We calculate the maximum atomic spin moment, distance to the site's neighbours, substitution energy and maximum gap near the Fermi level of 7 point defects in crystals that contain indium with PBE, using the unnamed plane-wave code, and collect the values in the table below.

| crystal | crystal structure | defect | max. spin moment of an atom (μB) | mean distance to neighbours (Å) | substitution energy (eV) | max. gap near the Fermi level (eV) |
|---|---|---|---|---|---|---|
| Al2GaInO6 | Cm | Cd-doped, cell of 30 atoms | 0.140 | 2.3009 | 6.03 | 2.203 |
| AlGaIn2O6 | P-6m2 | Zn-doped, cell of 30 atoms | 0.089 | 2.1451 | 2.29 | 1.679 |
| Ga3InO6 | Cm | N-doped, cell of 30 atoms | 0.625 | 1.9767 | 4.43 | 1.342 |
| Zn2Al3InO8 | Cm | Au-doped, cell of 28 atoms | 0.250 | 2.2222 | 4.78 | 1.261 |
| Al3GaIn2N6 | P3m1 | C-doped, cell of 36 atoms | 0.340 | 2.0198 | 4.16 | 0.888 |
| Y3In2N5 | R-3m | Pb-doped, cell of 30 atoms | 0.138 | 2.5176 | 2.02 | 0.625 |
| Sc3InN4 | Pmm2 | Mn-doped, +2% biaxial strain in the (001) plane, cell of 32 atoms | 3.146 | 2.1261 | 3.79 | 0.601 |

Pb-doped Y3In2N5 has the largest distance to the site's neighbours in the table, at 2.5176 Å, and N-doped Ga3InO6 the smallest, at 1.9767 Å. Ranking the crystals by distance to the site's neighbours and by maximum atomic spin moment gives broadly opposite orders, with a larger distance to the site's neighbours usually meaning a smaller maximum atomic spin moment. Cd-doped Al2GaInO6 departs from this tendency: its distance to the site's neighbours is larger than that of Zn-doped AlGaIn2O6 (2.3009 Å against 2.1451 Å), yet its maximum atomic spin moment is larger (0.140 μB against 0.089 μB).

The report treats the defects as neutral and takes the pure elements as the source and sink of exchanged atoms.